This table covers 6 crystals of space group Pm that contain sulfur. Their lattice parameter a and lattice parameter b come from PW91 calculations run in SIESTA 5.4.2.

| crystal | a (Å) | b (Å) |
|---|---|---|
| ZnHgSeSO8 | 4.8855 | 6.44 |
| ZnHgS2O8 | 4.7963 | 6.37 |
| Li2Sb2Se3S | 5.7532 | 5.70 |
| LiSbSeS | 5.7077 | 5.68 |
| Li2Sb2SeS3 | 5.6809 | 5.66 |
| Cd2Hg2Te3S | 6.4285 | 4.58 |

Of all entries, Cd2Hg2Te3S reaches the largest lattice parameter a (6.4285 Å) and ZnHgS2O8 the smallest (4.7963 Å). Crystals with a larger lattice parameter a mostly have a smaller lattice parameter b. Compare Li2Sb2Se3S with Li2Sb2SeS3: the lattice parameter a is 5.7532 Å against 5.6809 Å, while the lattice parameter b is 5.70 Å against 5.66 Å, so Li2Sb2Se3S has the larger lattice parameter b despite the larger lattice parameter a.